### Point defects in crystals that contain cadmium: outward shift of the neighbours and defect formation energy

Using MACE-MPA-0 in MACE 0.3.16, the outward shift of the neighbours and defect formation energy were calculated for 19 point defects in crystals that contain cadmium, and the results are tabulated below.

| crystal | crystal structure | defect | mean outward shift of neighbours (Å) | defect formation energy (eV) |
|---|---|---|---|---|
| Li2Cd4AgAu | R3m | Li-on-Ag antisite, cell of 32 atoms | -0.03 | -0.62 |
| Cd8Au5 | I-43m | Cd vacancy (11-fold site), cell of 25 atoms | -0.14 | -0.16 |
| Cd6TeSe2S3 | P3m1 | Se-on-S antisite (site 2 of 3), cell of 36 atoms | 0.09 | -0.07 |
| CdZnS2 | P-4m2 | Cd-on-Zn antisite, cell of 32 atoms | 0.17 | 0.34 |
| CdCuSb | half-Heusler | Cd vacancy, cell of 23 atoms | -0.04 | 0.41 |
| CdSnAsP | R3m | Sn vacancy, cell of 27 atoms | -0.78 | 1.20 |
| Be3CdTe2S2 | R3m | Cd vacancy, cell of 31 atoms | -0.19 | 1.31 |
| Cd5Te4S | R3m | Cd vacancy (site 2 of 5), cell of 29 atoms | 0.17 | 1.71 |
| CdCu2SnS4 | I-42m | Cd vacancy, cell of 31 atoms | -0.13 | 1.82 |
| Cd4Hg2Te5S | P3m1 | Hg-on-Te antisite (site 4 of 5), cell of 36 atoms | 0.09 | 1.91 |
| Zn2CdTe3 | P3m1 | Cd-on-Te antisite (next to 1 Cd and 3 Zn), cell of 24 atoms | 0.06 | 2.42 |
| Cd3Te2Se | P6_3mc | Se vacancy, cell of 35 atoms | 0.03 | 2.44 |
| ZnCd3S4 | P-43m | Cd vacancy, cell of 31 atoms | -0.15 | 2.53 |
| MgZnCdO3 | P3m1 | Cd vacancy, cell of 23 atoms | 0.09 | 2.67 |
| CdSe | zinc blende | Se vacancy, cell of 31 atoms | -0.13 | 2.81 |
| Zn3CdS4 | P3m1 | Cd vacancy, cell of 31 atoms | -0.21 | 2.86 |
| Mg2Zn3CdO6 | P3m1 | O vacancy (site 4 of 6), cell of 35 atoms | -0.22 | 4.31 |
| MgZn4CdO6 | P2/m | O vacancy (site 3 of 4), cell of 23 atoms | -0.03 | 4.58 |
| Cd2SnO4 | Pbam | Cd-on-Sn antisite, cell of 28 atoms | 0.14 | 4.61 |

Of the entries, 3 contain tin. Their mean outward shift of the neighbours is -0.26 Å, compared with -0.03 Å for the others. In this table the defect formation energy and the outward shift of the neighbours show no clear relation. The defects are neutral, and their energies are for atoms exchanged with the pure elements.